Below are calculated values of the maximum zone-centre phonon frequency without LO shift and Young's modulus for 6 crystals of space group Amm2 that contain silicon. The method throughout was MACE-MPA-0, run in MACE 0.3.16.

| crystal | max. phonon at Γ, no LO shift (cm⁻¹) | Young's modulus (GPa) |
|---|---|---|
| Si5Pb3 | 403.3 | 27.5 |
| TiVSi4 | 417.8 | 216.4 |
| ZrHfSi4 | 407.2 | 256.2 |
| Nb2Mo2Si5Ge3 | 353.7 | 318.6 |
| V2Mo2Si5Ge3 | 387.4 | 331.2 |
| Ta2Mo2Si5Ge3 | 350.2 | 333.3 |

Where the maximum zone-centre phonon frequency without LO shift is higher, the Young's modulus is mostly lower, though not in every case. It does not hold for TiVSi4 against Si5Pb3: maximum zone-centre phonon frequency without LO shift 417.8 cm⁻¹ against 403.3 cm⁻¹, but Young's modulus 216.4 GPa against 27.5 GPa, so the Young's modulus of TiVSi4 is higher. Of the crystals listed, TiVSi4 has the highest maximum zone-centre phonon frequency without LO shift, at 417.8 cm⁻¹, whilst Ta2Mo2Si5Ge3 has the lowest, at 350.2 cm⁻¹.